Net spin moment per atom, surface energy and density of states near the Fermi level of films that contain manganese

The table collects PBEsol results from Quantum ESPRESSO 7.5 for the net spin moment per atom, surface energy and density of states near the Fermi level of 13 films that contain manganese.

```
crystal          crystal structure    film  net moment per atom (μB)  surface energy (J/m²)  DOS within 0.2 eV of the Fermi level (states/eV per atom)
MnNi(110)                CsCl type   4.1 Å                       2.2                    2.0                                                        0.7
Mn2CrSe3(100)                 Immm   5.6 Å                       2.1                    0.9                                                        0.7
Mn2ZnNi(110)                P4/mmm   6.1 Å                       2.0                    1.8                                                        0.6
MnCo(110)                CsCl type   6.0 Å                       2.0                    2.8                                                        1.2
Mn2Fe3(100)                   C2/m  17.2 Å                       1.8                    3.3                                                        1.2
MnBi(11-20)              NiAs type   8.4 Å                       1.8                    0.9                                                        0.5
MnFe2Ni9(0001)               P-3m1   6.1 Å                       1.2                    2.5                                                        1.1
MnCdSeS(11-20)                 R3m   7.6 Å                       1.2                    0.6                                                        0.2
MnCo2Si(110)               Heusler   3.9 Å                       1.1                    2.5                                                        0.9
MnAlNi2(110)               Heusler   4.0 Å                       1.1                    2.0                                                        0.7
MnBe2Co(110)               Heusler   3.7 Å                       1.0                    2.7                                                        0.6
TiMnGa2(110)                  Pmmm   6.6 Å                       0.6                    1.5                                                        0.8
MnAl2ReSn2(001)              P-4m2  18.3 Å                       0.5                    1.0                                                        0.4
```

The surface energy mostly increases along with the density of states near the Fermi level: a higher density of states near the Fermi level usually comes with a higher surface energy. TiMnGa2(110) departs from this trend: its density of states near the Fermi level is higher than that of MnBe2Co(110) (0.8 states/eV per atom against 0.6 states/eV per atom), yet its surface energy is lower (1.5 J/m² against 2.7 J/m²).